The following table gives calculated values for the shortest interatomic distance, volume per atom and density of 6 crystals that contain titanium. The calculations were carried out in the unnamed plane-wave code with PBE.

| crystal | shortest distance (Å) | volume per atom (Å³) | density (g/cm³) |
|---|---|---|---|
| TiP (zinc blende) | 2.40 | 21.41 | 3.1 |
| TiBr3 (ReO3 type) | 2.57 | 34.03 | 3.5 |
| TiSi2 (Fddd) | 2.54 | 14.16 | 4.1 |
| TiO2 (rutile) | 1.96 | 10.65 | 4.2 |
| TiS (CsCl type) | 2.65 | 14.24 | 4.7 |
| BaTiO3 (R3m) | 1.87 | 13.39 | 5.8 |

The table suggests an inverse connection between volume per atom and density. Crystals with a larger volume per atom usually show a lower density. The trend does not hold for TiBr3 and TiP. Although the volume per atom of TiBr3 is larger (34.03 Å³ compared with 21.41 Å³), its density of 3.5 g/cm³ is higher than the 3.1 g/cm³ of TiP. Although each atom of TiBr3 takes up more room than each atom of TiP, TiBr3 has the higher density. This follows from the mean atomic masses: 72 u for TiBr3 against 39 u for TiP. Density equals mean atomic mass divided by volume per atom, and here the larger mass outweighs the larger volume.